## Table of gap between filled and empty levels and maximum atomic spin moment for point defects in crystals that contain nitrogen

For 10 point defects in crystals that contain nitrogen I calculated the gap between filled and empty levels and maximum atomic spin moment with HSE06, using the unnamed code, and collected the results below. The crystal structures were relaxed with r2SCAN beforehand.

```
crystal     crystal structure                                      defect  gap between filled and empty levels (eV)  max. spin moment of an atom (μB)
BaHfN2                 P4/nmm                  Si-doped, cell of 32 atoms                                       0.0                               0.3
Mg3BN3                 P4/mmm  Mg vacancy (4-fold site), cell of 55 atoms                                       0.0                               0.4
Zn2GaNO2               Cmc2_1                  Cd-doped, cell of 36 atoms                                       0.8                               0.4
Al2InN3                    Cm     far pair of C dopants, cell of 36 atoms                                       1.0                               0.4
YSc2In2N5                Imm2                   C-doped, cell of 30 atoms                                       0.7                               0.5
Si2GeN4                  Imma  Si vacancy (4-fold site), cell of 55 atoms                                       0.4                               0.5
Sc3AlGaN5                  Cm  Sc vacancy (site 3 of 3), cell of 29 atoms                                       0.0                               0.6
Ge3N4                  P6_3/m                  Li-doped, cell of 42 atoms                                       1.1                               0.7
Al2Ga3InN6                 Cm                                      25% Mn                                       1.4                               3.3
MnCN2                    R-3m                  As-doped, cell of 32 atoms                                       2.5                               4.5
```

Maximum atomic spin moment and gap between filled and empty levels tend to move together here. The crystals with a larger maximum atomic spin moment mostly show a larger gap between filled and empty levels. This does not hold for the Sc vacancy in Sc3AlGaN5 and Cd-doped Zn2GaNO2, though: the maximum atomic spin moment of the Sc vacancy in Sc3AlGaN5 is larger (0.6 μB compared with 0.4 μB), yet its gap between filled and empty levels is smaller than that of Cd-doped Zn2GaNO2 (0.0 eV compared with 0.8 eV). The same thing happens with the Si vacancy in Si2GeN4 and Al2InN3 (far pair of C dopants). With 0.5 μB, the Si vacancy in Si2GeN4 has the larger maximum atomic spin moment (against 0.4 μB for Al2InN3 (far pair of C dopants)), but its gap between filled and empty levels is smaller: 0.4 eV against 1.0 eV. The largest maximum atomic spin moment belongs to As-doped MnCN2 (4.5 μB), the smallest to Si-doped BaHfN2 (0.3 μB).